The lattice parameter a and density given below for 15 crystals with the fluorite structure were obtained from PET-MAD-S 1.6 calculations performed with UPET. We note that the mean atomic mass follows from the composition and was not computed.

| crystal | a (Å) | density (g/cm³) | mean atomic mass (u) |
|---|---|---|---|
| BeF2 | 4.52 | 3.37 | 15.67 |
| HfH2 | 4.71 | 11.50 | 60.17 |
| PO2 | 4.71 | 4.01 | 20.99 |
| MgF2 | 4.92 | 3.48 | 20.77 |
| HfO2 | 5.05 | 10.83 | 70.16 |
| ZrO2 | 5.08 | 6.23 | 41.07 |
| CdF2 | 5.38 | 6.41 | 50.14 |
| CaF2 | 5.45 | 3.20 | 26.02 |
| HgF2 | 5.55 | 9.28 | 79.53 |
| SrF2 | 5.79 | 4.29 | 41.87 |
| BaF2 | 6.19 | 4.91 | 58.44 |
| ZrS2 | 6.24 | 4.24 | 51.78 |
| ZrBr2 | 6.69 | 5.56 | 83.68 |
| AuSn2 | 6.74 | 9.42 | 144.80 |
| SrCl2 | 6.99 | 3.08 | 52.84 |

The values of density span the interval between 3.08 g/cm³, for SrCl2, and 11.50 g/cm³, for HfH2. There is a broad tendency for the density to increase with the mean atomic mass: entries with a higher mean atomic mass mostly show a higher density. The trend does not hold for SrCl2 and PO2. The mean atomic mass is higher for SrCl2 (52.84 u) than for PO2 (20.99 u), but the density of SrCl2, 3.08 g/cm³, is lower than the 4.01 g/cm³ of PO2. The volume per atom is 28.4 Å³ for SrCl2 and 8.7 Å³ for PO2. This difference outweighs the heavier atoms of SrCl2, which is why SrCl2 is the less dense crystal, density being the ratio of mean atomic mass to volume per atom. The values BeF2 3.37 g/cm³, MgF2 3.48 g/cm³, CaF2 3.20 g/cm³, SrF2 4.29 g/cm³, BaF2 4.91 g/cm³ show that the density changes non-monotonically as the varying element descends its group.